## Density of states near the Fermi level and net spin moment per atom of films with (110) faces

The density of states near the Fermi level and net spin moment per atom shown below were computed for 8 films with (110) faces using PBEsol+SOC in VASP. The structures used here had previously been relaxed with PBEsol.

| crystal | crystal structure | film | DOS within 0.2 eV of the Fermi level (states/eV per atom) | net moment per atom (μB) |
|---|---|---|---|---|
| Mn2Fe5Si7(110) | – | 14 Å, Mn at the surface | 0.479 | 0.2 |
| CoNi(110) | P4/mmm | 5.1 Å | 1.582 | 1.3 |
| Mn2PdPt(110) | Pmmm | 4.4 Å | 0.455 | 2.3 |
| Al13Co6Ni3Ag2Ir6(110) | – | 8 Å, Ag at the surface | 0.570 | 0.1 |
| Fe(110) | bcc | 5.9 Å | 1.181 | 2.5 |
| FeNi(110) | P4/mmm | 3.5 Å | 0.998 | 1.8 |
| MnAlCo2(110) | Heusler | 6.0 Å | 1.009 | 1.1 |
| Mn2GaCo(110) | F-43m | 4.0 Å | 0.664 | 2.1 |

Of all entries, CoNi(110) shows the highest density of states near the Fermi level and Mn2PdPt(110) the lowest. Within this table, the density of states near the Fermi level and the net spin moment per atom show no clear relation to each other. Averaged over the 4 crystals that contain manganese, the density of states near the Fermi level is 0.652 states/eV per atom, while the remaining crystals average 1.083 states/eV per atom.